Crystals of space group P4/nmm that contain carbon compared by mean nearest-neighbour distance, density and lattice parameter c

For 10 crystals of space group P4/nmm that contain carbon we calculated the mean nearest-neighbour distance, density and lattice parameter c with PET-OMat-S, running UPET, and the results are summarised below. The mean atomic mass column is derived from the formula and is not a result of the runs.

```
crystal  mean nearest-neighbour distance (Å)  mean atomic mass (u)  density (g/cm³)  c (Å)
LiScC2                                1.7662                 18.98            2.922  7.638
ScPdC2                                1.7845                 43.85            5.988  7.501
ScAgC2                                1.8164                 44.21            5.699  7.958
ScAuC2                                1.8305                 66.49            8.226  7.948
ScHgC2                                1.8438                 67.39            6.795  9.698
TiNbC2                                2.1580                 41.20            6.301  8.838
ZrTiC2                                2.1742                 40.78            5.763  9.024
ZrTaC2                                2.2432                 74.05           10.188  9.160
YMnC                                  2.2569                 51.95            5.748  8.068
Zr2CN                                 2.2926                 52.12            6.861  9.332
```

The largest lattice parameter c belongs to ScHgC2 (9.698 Å), the smallest lattice parameter c to ScPdC2 (7.501 Å). Crystals with a larger mean nearest-neighbour distance tend to have a larger lattice parameter c as well.

One exception is YMnC, whose mean nearest-neighbour distance of 2.2569 Å is larger than the 1.8438 Å of ScHgC2, whilst its lattice parameter c, 8.068 Å, is smaller than 9.698 Å. Averaged over the 3 crystals that contain zirconium, the lattice parameter c is 9.172 Å. For the others it is 8.236 Å. ScAuC2 and ScHgC2 are close in mean nearest-neighbour distance, 1.8305 Å against 1.8438 Å, but not in lattice parameter c, 7.948 Å against 9.698 Å.